Comparing densities of states near the Fermi level across crystals that contain selenium

Below are 7 crystals that contain selenium. Their densities of states near the Fermi level come from calculations with SCAN, run in GPAW. A different method, rev-vdW-DF2, was used to relax the structures first. One column needs no calculation at all. The mean atomic mass comes straight from the chemical formula.

```
crystal             mean atomic mass (u)  DOS within 0.2 eV of the Fermi level (states/eV per atom)
TaWSe4 (P-6m2)                       113                                                      0.415
Ge2Pb2Se3S3 (C2/m)                    89                                                      0.372
WSnSe4 (P2/m)                        103                                                      0.328
GeSe2 (CdI2 type)                     77                                                      0.207
GeSe (zinc blende)                    76                                                      0.144
Ga2Ge2Se5 (P-3m1)                     76                                                      0.144
Mn2Ge2TeSe3 (Pm)                      77                                                      0.072
```

TaWSe4 has the highest density of states near the Fermi level in the table, 0.415 states/eV per atom. At the other end, Mn2Ge2TeSe3 has the lowest density of states near the Fermi level, 0.072 states/eV per atom. Sorting the rows by density of states near the Fermi level reveals a pattern. Crystals whose density of states near the Fermi level is higher tend to have a mean atomic mass that is higher, though not in every case. GeSe and Mn2Ge2TeSe3 go against this tendency. GeSe has the higher density of states near the Fermi level of the two (0.144 states/eV per atom and 0.072 states/eV per atom), but its mean atomic mass of 76 u is lower than that of Mn2Ge2TeSe3, which is 77 u.